Using VASP 6.6.1 with r2SCAN+rVV10, we calculated the band gap, formation energy, mean nearest-neighbour distance and density for 7 crystals that contain nitrogen. The table shows what came out.

| crystal | structure | band gap (eV) | formation energy (eV/atom) | mean nearest-neighbour distance (Å) | density (g/cm³) |
|---|---|---|---|---|---|
| GaB5N6 | P-62m | 4.007 | -1.11 | 1.487 | 3.022 |
| ScB2N3 | Cmcm | 0.562 | -1.08 | 1.567 | 3.271 |
| Al3GaSbN3 | P3m1 | 0.000 | -1.09 | 2.008 | 4.521 |
| ZrTiNbN3 | P3m1 | 0.000 | -1.72 | 2.190 | 7.013 |
| HfNbCN | P3m1 | 0.000 | -1.30 | 2.231 | 10.869 |
| Ti2AlN | P6_3/mmc | 0.000 | -1.34 | 2.262 | 4.358 |
| Ga2IN | P-6m2 | 0.000 | -0.03 | 2.411 | 5.423 |

As a rule of thumb for this table, the mean nearest-neighbour distance is smaller in crystals whose band gap is larger. The largest mean nearest-neighbour distance belongs to Ga2IN (2.411 Å). The smallest mean nearest-neighbour distance belongs to GaB5N6 (1.487 Å).